This table lists 17 crystals that contain sulfur. For each one it gives the shear modulus, transverse speed of sound and density. All values were calculated with PET-OMat-S+D3(BJ) in UPET.

| crystal | shear modulus (GPa) | transverse speed of sound (km/s) | density (g/cm³) |
|---|---|---|---|
| Hg2SeS (Cc) | 13 | 1.296 | 7.7 |
| Bi3SbTe5S (Cm) | 17 | 1.542 | 7.3 |
| Co4SbAs3S4 (R3) | 99 | 3.827 | 6.8 |
| Zn2Hg2TeSe2S (P3m1) | 16 | 1.562 | 6.7 |
| Cu2S (antifluorite) | 27 | 2.038 | 6.5 |
| In3BiS6 (P2_1/m) | 21 | 1.960 | 5.4 |
| ZnCd3Se3S (Amm2) | 17 | 1.788 | 5.3 |
| Cd4TeSeS2 (I-42m) | 14 | 1.607 | 5.3 |
| Zn4Be2Cd3Hg3S12 (Cm) | 23 | 2.079 | 5.2 |
| Zn3HgS4 (P3m1) | 27 | 2.290 | 5.2 |
| Cd5TeSeS3 (Imm2) | 15 | 1.680 | 5.2 |
| Mg3Cd3Te4S2 (Pm) | 13 | 1.685 | 4.5 |
| ZnS (zinc blende) | 33 | 2.822 | 4.2 |
| Sr4SeS3 (Pm-3m) | 33 | 2.901 | 3.9 |
| Ca2Mg4Se3S3 (P2/c) | 46 | 3.619 | 3.5 |
| LaScB2S6 (R-3) | 11 | 1.922 | 3.1 |
| LiBS2 (I-42d) | 37 | 3.946 | 2.4 |

Now compare the shear modulus with the transverse speed of sound. A higher shear modulus mostly comes with a higher transverse speed of sound. But look at Bi3SbTe5S and LaScB2S6. Bi3SbTe5S has the higher shear modulus, 17 GPa against 11 GPa. Yet its transverse speed of sound is lower: 1.542 km/s against 1.922 km/s. One more case is Zn2Hg2TeSe2S against Mg3Cd3Te4S2. The shear modulus goes 16 GPa for Zn2Hg2TeSe2S and 13 GPa for Mg3Cd3Te4S2. The transverse speed of sound goes 1.562 km/s for Zn2Hg2TeSe2S and 1.685 km/s for Mg3Cd3Te4S2. So Zn2Hg2TeSe2S has the higher shear modulus, but its transverse speed of sound is lower. The transverse speed of sound runs from 1.296 km/s for Hg2SeS up to 3.946 km/s for LiBS2. Split the table. The 5 crystals that contain tellurium have a mean transverse speed of sound of 1.615 km/s. The others have 2.541 km/s.